**Calculated change in volume per atom, substitution energy and distance to the site's neighbours for point defects in crystals that contain tin**

What follows is a table of 20 point defects in crystals that contain tin. The change in volume per atom, substitution energy and distance to the site's neighbours in it were calculated at the PET-MAD-S 1.6+D3(BJ) level with UPET 0.3.1.

| crystal | crystal structure | defect | change in volume (%) | substitution energy (eV) | mean distance to neighbours (Å) |
|---|---|---|---|---|---|
| SnSe2 | CdI2 type | Br-doped, cell of 27 atoms | 1.097 | -0.919 | 2.917 |
| Zr2Sn2Se5S3 | Cm | Br-doped, cell of 24 atoms | 0.512 | -0.665 | 2.882 |
| Sn4SeS7 | Cm | Te-doped, cell of 24 atoms | 3.633 | 0.934 | 2.849 |
| SnS2 | CdI2 type | Cl-doped, +1.6% biaxial strain in the (0001) plane, cell of 27 atoms | 0.146 | -0.944 | 2.768 |
| Sn4Se5S3 | Cm | In-doped, cell of 24 atoms | -0.651 | 0.163 | 2.682 |
| CdSnSb2 | I-42d | Au-doped, +0.75% biaxial strain in the (001) plane, cell of 32 atoms | -0.763 | 0.620 | 2.680 |
| HfSnSeS3 | P3m1 | As-doped, cell of 24 atoms | -1.325 | 2.257 | 2.651 |
| HfSn3SeS7 | Pm | In-doped, cell of 24 atoms | -0.597 | 0.379 | 2.629 |
| Sn4Se3S5 | P3m1 | Sb-doped, cell of 36 atoms | 0.017 | 1.158 | 2.625 |
| HfSnS4 | P3m1 | Zr-doped, cell of 24 atoms | 0.080 | 0.013 | 2.564 |
| Sn3Se4S2 | P3m1 | Nb-doped, cell of 36 atoms | -0.356 | -1.504 | 2.555 |
| Si5Ge2SnC4 | R3 | Sb-doped, cell of 24 atoms | 2.578 | 1.606 | 2.475 |
| CdCu2SnSe4 | I-42m | As-doped, cell of 32 atoms | -0.261 | 1.074 | 2.450 |
| PtSnSe2S2 | Pm | P-doped, cell of 24 atoms | -1.532 | 0.974 | 2.439 |
| Cu2ZnSnS4 | I-4 | Mg-doped, cell of 32 atoms | 1.842 | -1.751 | 2.426 |
| Ba2TiSnO6 | Fm-3m | Pb-doped, cell of 40 atoms | 1.488 | 2.907 | 2.145 |
| Si3SnC4 | P3m1 | Sb-doped, cell of 32 atoms | 2.735 | 3.144 | 2.096 |
| SnO2 | P4_2/mnm | Ta-doped, cell of 24 atoms | -0.328 | -3.670 | 1.999 |
| Sr2HfSnO6 | I4/m | Al-doped, cell of 40 atoms | -2.173 | -1.841 | 1.952 |
| Si4SnC5 | P3m1 | N-doped, cell of 40 atoms | -0.535 | -1.166 | 1.943 |

Sorting by change in volume per atom doesn't put the substitution energy values in any recognisable order for this table. If you sort by substitution energy, Sb-doped Si3SnC4 comes out on top with 3.144 eV and Ta-doped SnO2 at the bottom with -3.670 eV.